**Calculated minimum direct gaps for crystals that contain yttrium**

Calculated with LDA in FLEUR, the minimum direct gaps of 14 crystals that contain yttrium are listed here. The structures used here had been relaxed with PBEsol. The mean atomic mass is not a calculated result but follows from the formula.

| crystal | minimum direct gap (eV) | mean atomic mass (u) |
|---|---|---|
| Cs2NaYCl6 (Fm-3m) | 4.93 | 59.0 |
| Y2O3 (P-3m1) | 4.53 | 45.2 |
| Y2O3 (R-3c) | 4.51 | 45.2 |
| LaYAl2O6 (P4/mmm) | 3.46 | 37.8 |
| YScO3 (P6_3/mmc) | 3.13 | 36.4 |
| YAuO2 (P6_3/mmc) | 2.57 | 79.5 |
| Y2TeO2 (I4/mmm) | 2.18 | 67.5 |
| YAl2N3 (Immm) | 1.96 | 30.8 |
| YBi2ClO4 (P4/mmm) | 1.52 | 75.8 |
| YSc2Ga2N5 (R3m) | 1.35 | 38.8 |
| Y2SnPbO6 (R32) | 1.21 | 60.0 |
| YScGaN3 (I4mm) | 0.59 | 40.9 |
| YSc2GaN4 (I-4m2) | 0.50 | 38.1 |
| YSc2AlN4 (P2/m) | 0.15 | 32.7 |

In these data, minimum direct gap does not follow mean atomic mass in any clear way. LaYAl2O6 and YSc2GaN4 have nearly the same mean atomic mass, 37.8 u and 38.1 u, but clearly different minimum direct gaps, 3.46 eV and 0.50 eV. Averaged over the 5 crystals that contain nitrogen, the minimum direct gap is 0.91 eV, against 3.12 eV for the rest. Minimum direct gap ranges from 0.15 eV for YSc2AlN4 to 4.93 eV for Cs2NaYCl6.